Calculated mean nearest-neighbour distance and surface energy of films that contain tungsten

All values of mean nearest-neighbour distance and surface energy in the table refer to 10 films that contain tungsten and were computed with LAMMPS 22 Jul 2025 at the EAM level.

```
crystal      crystal structure    film  mean nearest-neighbour distance (Å)  surface energy (J/m²)
TaWMo(100)                I4mm   7.9 Å                                2.742                    2.6
AgW2(001)                 Fmmm  13.9 Å                                2.749                    3.1
TaW2(001)                 Fmmm  20.2 Å                                2.755                    2.5
TiW4(0001)                R-3m   4.6 Å                                2.646                    3.3
AgW4(110)               I4/mmm   9.1 Å                                2.713                    2.1
TiW2(100)                 Fmmm   4.7 Å                                2.713                    2.5
TiW5(010)                 Cmmm  13.5 Å                                2.739                    2.7
W2Mo(001)               I4/mmm   4.7 Å                                2.707                    3.2
W6Mo(11-20)                R-3  17.9 Å                                2.711                    3.0
WMo3(110)               P4/mmm   4.5 Å                                2.679                    2.3
```

The mean nearest-neighbour distance is largest for TaW2(001) (2.755 Å) and smallest for TiW4(0001) (2.646 Å). In this set of crystals, knowing the surface energy gives little indication of the mean nearest-neighbour distance.